Below are maximum zone-centre phonon frequency without LO shift, bulk modulus and formation energy of 13 crystals that contain yttrium, calculated with PET-OMat-S using UPET.

```
crystal	structure	max. phonon at Γ, no LO shift (cm⁻¹)	bulk modulus (GPa)	formation energy (eV/atom)
YZn3C2	P6/mmm	340.52	120	0.627
Y2MgC2	P-6m2	476.89	86	0.162
YNbPd	I4mm	190.09	95	-0.198
Y2CdPdSn4	P4/mmm	186.81	65	-0.557
YScGaAu	F-43m	167.16	79	-0.695
YScGaInN4	P2/m	606.51	159	-0.795
CeYCo4Si4	C2/m	388.45	139	-0.798
YAlGa2N4	Pm	760.25	145	-0.908
Y4Sc2InBN8	Pm	1651.58	115	-1.344
Y4InN5	Immm	547.29	149	-1.374
YSc2Al2N5	R-3m	677.04	195	-1.514
Y3Sc4GaN8	Pm	636.29	162	-1.593
YSc6InN8	C2/m	615.69	184	-1.628
```

A higher bulk modulus usually goes with a lower formation energy. An exception: YZn3C2 has a higher bulk modulus than YScGaAu (120 GPa, 79 GPa), and still its formation energy is higher (0.627 eV/atom, -0.695 eV/atom). Y4Sc2InBN8 and YScGaInN4 go against the trend too. The bulk modulus is higher for YScGaInN4 (159 GPa against 115 GPa), but the formation energy of YScGaInN4 is higher (-0.795 eV/atom against -1.344 eV/atom).